Band gaps of crystals of space group Cm

The band gaps of 9 crystals of space group Cm follow. They were calculated with GPAW 26.7.0, using HSE06@PBE. A relaxation with PBEsol preceded these calculations. Mean atomic mass comes from the chemical formula alone, not from the calculations.

```
crystal     mean atomic mass (u)  band gap (eV)
Ge4SnTe5                  104.72          0.439
Si7Sn                      39.41          0.646
HfGeSn2P4                  76.55          1.030
Al5In3Sb8                  90.84          1.409
ZnCd2TeSe2                 95.96          1.435
Ca2GeSn3O6                 50.41          2.355
MgZn3O4                    35.56          3.127
YAlGaN3                    37.94          3.668
Li4SiGeO6                  18.71          6.086
```

The band gap is largest for Li4SiGeO6, 6.086 eV, and smallest for Ge4SnTe5, 0.439 eV. As a rule, the mean atomic mass is lower where the band gap is larger. The rule is not strict. Compare ZnCd2TeSe2 and Si7Sn. The band gap of ZnCd2TeSe2 is larger: 1.435 eV against 0.646 eV. But its mean atomic mass is higher: 95.96 u against 39.41 u.